# Calculated minimum optical phonon frequency, elastic constant C12 and elastic constant C44 of crystals of space group P-3m1

Listed are 11 crystals of space group P-3m1 with their minimum optical phonon frequency, elastic constant C12 and elastic constant C44, as calculated with LDA in SIESTA.

| crystal | min. optical phonon at Γ (cm⁻¹) | C12 (GPa) | C44 (GPa) |
|---|---|---|---|
| In3Cu2 | 79 | 95 | 10.9 |
| PtSnS4 | 44 | 58 | 24.6 |
| PtSn2S6 | 36 | 50 | 20.2 |
| Mg2CdBi2 | 51 | 49 | 8.6 |
| SiSn | 47 | 48 | 23.7 |
| Pb3SeS2 | 53 | 32 | 55.2 |
| ZrTiS4 | 43 | 30 | 19.6 |
| HfTiS4 | 37 | 28 | 16.9 |
| Ge2Bi2Se5 | 33 | 27 | 45.8 |
| In2SeS | 20 | 26 | 11.0 |
| ReSeS | 26 | 4 | 18.9 |

The table shows no clear relation between elastic constant C12 and elastic constant C44.